Table of defect formation energy and maximum shift of a host atom, point defects in crystals that contain boron

This table covers 11 point defects in crystals that contain boron. The columns give defect formation energy and maximum shift of a host atom, calculated with SevenNet-0 in SevenNet.

| crystal | crystal structure | defect | defect formation energy (eV) | max. shift of a host atom (Å) |
|---|---|---|---|---|
| InBO3 | R-3c | B vacancy, cell of 39 atoms | 10.224 | 0.1 |
| ZrAlB4 | Pmmm | Al-on-Zr antisite, cell of 24 atoms | 2.819 | 0.1 |
| TaB | Cmcm | B vacancy, cell of 27 atoms | 0.321 | 0.1 |
| LuScB2O6 | R-3 | Sc vacancy, cell of 39 atoms | 13.659 | 0.2 |
| KBe2BO3F2 | R32 | K vacancy, cell of 35 atoms | 4.644 | 0.2 |
| RuB2 | Pmmn | B vacancy, cell of 23 atoms | 0.631 | 0.1 |
| B13C2 | R-3m | C-on-B antisite (next to 5 B and 1 C), cell of 30 atoms | 1.123 | 0.1 |
| MnB2 | P6/mmm | B vacancy, cell of 23 atoms | -0.371 | 0.1 |
| FeNiB2 | P2_1/m | Fe vacancy, cell of 31 atoms | 1.181 | 0.1 |
| In2BP2N | P3m1 | N-on-P antisite (4-fold site), cell of 24 atoms | 0.073 | 0.4 |
| Al5BN6 | R3 | B interstitial, cell of 49 atoms | 2.199 | 0.7 |

The maximum shift of a host atom and the defect formation energy show no clear relation in this table. The Sc vacancy in LuScB2O6 has the highest defect formation energy in the table, 13.659 eV. The lowest defect formation energy belongs to the B vacancy in MnB2, with -0.371 eV. The mean defect formation energy is 9.509 eV for the 3 crystals that contain oxygen. It is 0.997 eV for the rest. Conditions: neutral defects, with atoms exchanged with the pure elements.